For 15 point defects in crystals that contain silicon, the change in volume per atom and distance to the site's neighbours were calculated with LDA using VASP. The results are tabulated below.

```
crystal	crystal structure	defect	change in volume (%)	mean distance to neighbours (Å)
Ta3VSi4	Pmm2	16.7% W	-0.899	2.76
SiGe	wurtzite	25% In	6.187	2.60
Si11Ge	P3m1	Bi-doped, cell of 48 atoms	1.282	2.60
NiSi2	fluorite	6.25% Bi	5.828	2.50
Si3Ge3Sn2	P3m1	Ga-doped, cell of 32 atoms	-0.026	2.43
Si5Sn	C2/m	Ge-doped, cell of 36 atoms	-1.308	2.39
MnCo2Si	Heusler	12.5% Fe	-0.343	2.38
Si2GeSn	P-4m2	P-doped, +2.4% biaxial strain in the (001) plane, cell of 32 atoms	-0.970	2.38
Na2SiO3	Cmc2_1	P-doped, cell of 36 atoms	5.538	2.18
Si4SnC5	P3m1	N-doped, cell of 40 atoms	-0.470	1.95
SiGeO4	P-42_1m	B-doped, cell of 24 atoms	-0.700	1.94
SnSiO4	Pc	Sb-doped, cell of 24 atoms	3.991	1.92
La2Si3O9	P6_3/m	Ga-doped, cell of 28 atoms	0.160	1.83
Si3N4	I-43d	O-doped, cell of 28 atoms	0.702	1.81
SiO2	P3_221	Ge-doped, cell of 27 atoms	0.496	1.73
```

The largest distance to the site's neighbours in the table belonged to Ta3VSi4 with 16.7% W (2.76 Å), the smallest to Ge-doped SiO2 (1.73 Å). No clear relation between the change in volume per atom and the distance to the site's neighbours appeared in this table.